**Results for crystals of space group Pmmn: minimum direct gap and formation energy**

In the table below are the minimum direct gap and formation energy of 8 crystals of space group Pmmn. These values were not taken from elsewhere but calculated by us with PBEsol in Quantum ESPRESSO 7.5. No calculation stands behind the mean atomic mass, which we obtained from the formula of each crystal.

```
crystal  minimum direct gap (eV)  formation energy (eV/atom)  mean atomic mass (u)
Ta3AgO8                    1.505                      -2.492                 64.89
ZrHfSe4                    0.166                      -1.079                 97.60
HfTiO4                     2.269                      -3.285                 48.39
ZrHfO4                     4.219                      -3.574                 55.62
Ta2S5                      1.040                      -0.682                 74.60
ZrHfS4                     0.678                      -1.411                 66.33
HfGeO4                     1.145                      -2.460                 52.52
Nb2O5                      2.857                      -2.709                 37.97
```

The table suggests that a larger minimum direct gap goes, more often than not, with a lower formation energy. Against this trend, Ta2S5 combines a larger minimum direct gap than ZrHfSe4 (1.040 eV versus 0.166 eV) with a formation energy that is higher (-0.682 eV/atom versus -1.079 eV/atom). Of all the entries, ZrHfO4 shows the largest minimum direct gap, namely 4.219 eV, and ZrHfSe4 the smallest, namely 0.166 eV. Taking the mean minimum direct gap separately, we obtain 2.399 eV for the 5 crystals that contain oxygen and 0.628 eV for all others.